## Calculated values of band gaps: crystals of three elements

Listed here are 8 crystals of three elements together with their band gaps, as calculated in GPAW at the revPBE+D3(BJ) level. Before these calculations, the structures had been relaxed using PBEsol. No calculation is needed for the mean atomic mass, which is determined by the formula.

| crystal | structure | mean atomic mass (u) | band gap (eV) |
|---|---|---|---|
| Al3InO6 | R3 | 29 | 3.8 |
| ZnSiO3 | Pnma | 28 | 3.7 |
| SiGeO4 | P-42_1m | 27 | 3.0 |
| AlIn3O6 | R3 | 47 | 1.9 |
| ZnSiO3 | Cm | 28 | 1.0 |
| Al2SbAs | R3m | 63 | 0.5 |
| In3Ag5Sb4 | Pmm2 | 114 | 0.0 |
| Cd2AsCl | P3m1 | 84 | 0.0 |

Splitting the table, the 5 crystals that contain oxygen give a mean band gap of 2.7 eV, while the others give 0.2 eV. The band gap and the mean atomic mass tend to move in opposite directions across the table. The tendency does not hold for Al3InO6 and SiGeO4. Although Al3InO6 has a higher mean atomic mass (29 u, against 27 u for SiGeO4), its band gap of 3.8 eV is larger than the 3.0 eV of SiGeO4.